This table lists the density of states near the Fermi level, outward shift of the neighbours and maximum shift of a host atom of 7 point defects in crystals that contain aluminium. All values were calculated with LDA in CP2K.

```json
[
  {"crystal": "Al", "crystal structure": "P6_3/mmc", "defect": "Al vacancy (site 2 of 2), cell of 35 atoms", "DOS within 0.4 eV of the Fermi level (states/eV per atom)": 0.405, "mean outward shift of neighbours (Å)": -0.030, "max. shift of a host atom (Å)": 0.05},
  {"crystal": "AlAg", "crystal structure": "R-3m", "defect": "Ag-on-Al antisite, cell of 32 atoms", "DOS within 0.4 eV of the Fermi level (states/eV per atom)": 0.314, "mean outward shift of neighbours (Å)": 0.024, "max. shift of a host atom (Å)": 0.08},
  {"crystal": "Al3Co", "crystal structure": "P4/mmm", "defect": "Al vacancy (13-fold site), cell of 31 atoms", "DOS within 0.4 eV of the Fermi level (states/eV per atom)": 0.477, "mean outward shift of neighbours (Å)": -0.028, "max. shift of a host atom (Å)": 0.08},
  {"crystal": "TiAl4Cu", "crystal structure": "I-4m2", "defect": "Ti vacancy, cell of 23 atoms", "DOS within 0.4 eV of the Fermi level (states/eV per atom)": 0.380, "mean outward shift of neighbours (Å)": -0.009, "max. shift of a host atom (Å)": 0.09},
  {"crystal": "AlSb", "crystal structure": "Cmcm", "defect": "Sb-on-Al antisite, cell of 32 atoms", "DOS within 0.4 eV of the Fermi level (states/eV per atom)": 0.388, "mean outward shift of neighbours (Å)": 0.121, "max. shift of a host atom (Å)": 0.19},
  {"crystal": "CaAl2", "crystal structure": "cubic Laves", "defect": "Ca vacancy, cell of 23 atoms", "DOS within 0.4 eV of the Fermi level (states/eV per atom)": 0.532, "mean outward shift of neighbours (Å)": -0.020, "max. shift of a host atom (Å)": 0.20},
  {"crystal": "Al2InPN2", "crystal structure": "P3m1", "defect": "P vacancy, cell of 23 atoms", "DOS within 0.4 eV of the Fermi level (states/eV per atom)": 0.128, "mean outward shift of neighbours (Å)": -0.128, "max. shift of a host atom (Å)": 0.22}
]
```

In this table, knowing the density of states near the Fermi level of a crystal tells you little about its maximum shift of a host atom. The two are not clearly linked.